I run BLYP calculations in VASP for 10 crystals with the fcc structure, and the table shows the resulting volume per atom and density.

| crystal | volume per atom (Å³) | density (g/cm³) |
|---|---|---|
| Ca | 42.5 | 1.6 |
| Na | 37.4 | 1.0 |
| Mg | 23.6 | 1.7 |
| Ge | 21.8 | 5.5 |
| As | 21.5 | 5.8 |
| Au | 19.5 | 16.8 |
| Nb | 19.4 | 7.9 |
| Tc | 15.2 | 10.6 |
| Rh | 14.9 | 11.5 |
| B | 6.1 | 3.0 |

As a rule, though not a strict one, a crystal with a higher density has a smaller volume per atom. Against this tendency, Au has a higher density than B (16.8 g/cm³ against 3.0 g/cm³) and yet a larger volume per atom (19.5 Å³ against 6.1 Å³). The higher density of Au comes from its heavier atoms. They average 196.97 u, while those of B average 10.81 u, and this more than makes up for the larger volume per atom of Au.